Crystals of four elements: maximum zone-centre phonon frequency without LO shift and mean nearest-neighbour distance

The table gives maximum zone-centre phonon frequency without LO shift and mean nearest-neighbour distance for 13 crystals of four elements, calculated with PET-OMat-S in UPET.

```
crystal             max. phonon at Γ, no LO shift (cm⁻¹)  mean nearest-neighbour distance (Å)
Cd2Ge2Te3Se (Pmmm)                                117.85                                2.951
Y2MnIrPb2 (P-4m2)                                 201.83                                2.941
Mg3Cd4Te6Se (Cm)                                  268.07                                2.780
ZnPb3Se3S (R3m)                                   284.14                                2.599
YAlAsP (Pmm2)                                     347.56                                2.524
Al2Co2CuRh (P-4m2)                                380.34                                2.421
LiAlCuAu (F-43m)                                  416.11                                2.638
SrCo2SeC (I4mm)                                   460.75                                2.254
In3Cu3Bi2N2 (P4mm)                                463.48                                2.328
ZnCoNiO4 (Imma)                                   637.09                                1.923
TiMoCN (R3m)                                      660.67                                2.128
HfTi2VO8 (P-4m2)                                  691.77                                1.978
LuScMn2O6 (P-3m1)                                 725.93                                1.991
```

As a rule, though not in every case, the crystals with a larger mean nearest-neighbour distance have a lower maximum zone-centre phonon frequency without LO shift. The tendency fails for LiAlCuAu and YAlAsP: mean nearest-neighbour distance 2.638 Å against 2.524 Å, maximum zone-centre phonon frequency without LO shift 416.11 cm⁻¹ against 347.56 cm⁻¹. The crystal with the larger mean nearest-neighbour distance, LiAlCuAu, has the higher maximum zone-centre phonon frequency without LO shift.